Calculated ionisation energy and mean nearest-neighbour distance of films with (11-20) faces

The table below lists the ionisation energy and mean nearest-neighbour distance of 12 films with (11-20) faces, calculated with rev-vdW-DF2 in CP2K.

\begin{tabular}{lrrrr}
\hline
crystal & crystal structure & film & ionisation energy (eV) & mean nearest-neighbour distance (Å) \\
\hline
InBSbN(11-20) & P3m1 & 3.6 Å & 4.542 & 1.80 \\
Al5B5Sb2N8(11-20) & – & 7 Å, Sb at the surface & 4.979 & 1.69 \\
ZnCdTe2(11-20) & P3m1 & 8.8 Å & 5.432 & 2.69 \\
CdZnS2(11-20) & P3m1 & 5.9 Å & 6.250 & 2.36 \\
CdHgS2(11-20) & P3m1 & 4.1 Å & 6.120 & 2.49 \\
Pb2SeS(11-20) & R-3m & 8.6 Å & 4.653 & 2.81 \\
AlBN2(11-20) & – & 7 Å, N at the surface & 5.154 & 1.60 \\
AlGaAsN(11-20) & P3m1 & 3.6 Å & 5.441 & 1.98 \\
LaYO3(11-20) & P3m1 & 3.8 Å & 4.513 & 2.18 \\
Al2CS(11-20) & R-3m & 9.6 Å & 4.752 & 2.12 \\
GeSnTeSe(11-20) & R3m & 4.2 Å & 4.838 & 2.74 \\
Al5B5P2N8(11-20) & – & 7 Å, P at the surface & 5.509 & 1.65 \\
\hline
\end{tabular}

No clear trend links the mean nearest-neighbour distance to the ionisation energy across this set.